**Maximum atomic spin moment and gap between filled and empty levels of point defects in crystals that contain silicon**

The values in the table are computed ones: the maximum atomic spin moment and gap between filled and empty levels of 15 point defects in crystals that contain silicon, from PBE runs in GPAW. Before these calculations, the structures had already been relaxed with PBEsol.

| crystal | crystal structure | defect | max. spin moment of an atom (μB) | gap between filled and empty levels (eV) |
|---|---|---|---|---|
| Si7Ge | P-43m | Si interstitial, cell of 33 atoms | 0.0 | 0.000 |
| HfSiC2 | P3m1 | Si vacancy (site 2 of 3), cell of 35 atoms | 0.0 | 0.000 |
| ZrSiO4 | F-43m | Ga-doped, cell of 24 atoms | 0.1 | 0.000 |
| SiO2 | C2 | Ga-doped, cell of 24 atoms | 0.1 | 0.000 |
| SiGeO4 | C222_1 | In-doped, cell of 24 atoms | 0.1 | 0.000 |
| SiGe2SnO8 | C2 | Al-doped, cell of 24 atoms | 0.2 | 0.133 |
| Si3N4 | P6_3/m | C-doped, cell of 42 atoms | 0.2 | 0.870 |
| Ge2SiN4 | Cc | Si vacancy, cell of 27 atoms | 0.3 | 0.049 |
| Ti3SiO8 | P-4m2 | N-doped, cell of 24 atoms | 0.3 | 0.387 |
| TiSi2O6 | C222 | 16.7% N | 0.3 | 0.043 |
| Si2N2O | Cmc2_1 | Si vacancy, cell of 29 atoms | 0.4 | 0.231 |
| Hf2SiSnO8 | Imm2 | Hf vacancy (site 2 of 2), cell of 23 atoms | 0.4 | 0.000 |
| SiGeN2O | Cm | Ge vacancy, cell of 29 atoms | 0.4 | 0.146 |
| Si3GeO8 | C2 | Si vacancy (site 1 of 2), cell of 23 atoms | 0.6 | 0.879 |
| VCoNiSi3 | R3m | Co-on-Si antisite (next to 3 Co and 1 Ni), cell of 24 atoms | 1.0 | 0.253 |

There is a tendency in the table: a larger gap between filled and empty levels mostly comes with a larger maximum atomic spin moment. Compare Al-doped SiGe2SnO8 with the Hf vacancy in Hf2SiSnO8. Although Al-doped SiGe2SnO8 has a larger gap between filled and empty levels (0.133 eV versus 0.000 eV), its maximum atomic spin moment is smaller (0.2 μB versus 0.4 μB). A further exception is C-doped Si3N4 compared with the Ge vacancy in SiGeN2O: C-doped Si3N4 has the larger gap between filled and empty levels (0.870 eV against 0.146 eV), yet its maximum atomic spin moment is smaller (0.2 μB against 0.4 μB).